Table of effective hole mass, bulk modulus and elastic constant C33 for crystals of space group P6_3mc

Using SIESTA 5.4.2 and LDA, we obtained the effective hole mass, bulk modulus and elastic constant C33 of 6 crystals of space group P6_3mc, listed in the table that follows.

```
crystal,hole mass (mₑ),bulk modulus (GPa),C33 (GPa)
GaInS2,0.264,41.27,58
CuTeCN,0.349,47.12,166
MgHgS2,0.302,61.79,91
ZnHgS2,0.194,70.20,127
ZnS,0.397,85.27,152
SiC,0.637,226.64,565
```

As a rule, though not a strict one, the elastic constant C33 increases along with the bulk modulus. One departure concerns ZnHgS2 and CuTeCN. With 70.20 GPa, ZnHgS2 has a higher bulk modulus than CuTeCN with 47.12 GPa, but its elastic constant C33 is lower: 127 GPa compared with 166 GPa. Looking at the bulk modulus, the largest value belongs to SiC (226.64 GPa) and the smallest to GaInS2 (41.27 GPa).